**Crystals that contain hafnium, computed volume per atom and density**

The table holds calculated volume per atom and density of 16 crystals that contain hafnium. Method: SevenNet-0+D3(BJ). Program: SevenNet. The mean atomic mass is not a calculated result. It follows from the formula.

```
crystal              structure  mean atomic mass (u)  volume per atom (Å³)  density (g/cm³)
ZrHf3O8                   Amm2                    63                  11.1            9.386
ZrHf2TiO8                   Pm                    52                  11.3            7.669
SrHfO3        cubic perovskite                    63                  14.0            7.458
Ba2ZrHfO6                Fm-3m                    64                  14.9            7.149
HfSi2GeSn2N8                Cm                    47                  11.1            7.049
Zr2HfGeO8                 Pmm2                    47                  11.0            7.042
Hf4SN4O                     Cm                    82                  19.9            6.839
HfSi2N4                     Cc                    42                  10.7            6.436
NaSrHfNbO6               F-43m                    48                  13.4            5.939
Y4HfTi3O14                R-3m                    41                  12.1            5.617
SrMgZrHfO6                Pmm2                    48                  14.4            5.523
ZrHf2S6                  P-31m                    71                  21.6            5.481
HfTi3O8                   C222                    38                  12.2            5.119
ZrHfS4                    P2/m                    66                  21.6            5.098
ZrHfS4                   P-3m1                    66                  21.6            5.096
ZrHf2TiCl16                 P1                    53                  26.1            3.387
```

ZrHf2TiCl16 has the largest volume per atom in the table, 26.1 Å³. The smallest volume per atom belongs to HfSi2N4, with 10.7 Å³. Crystals with a higher mean atomic mass mostly have a larger volume per atom as well. Compare ZrHf3O8 and NaSrHfNbO6. For ZrHf3O8, the mean atomic mass is 63 u, for NaSrHfNbO6 it is 48 u. So the mean atomic mass of ZrHf3O8 is higher. But the volume per atom of ZrHf3O8, 11.1 Å³, is smaller than that of NaSrHfNbO6, 13.4 Å³.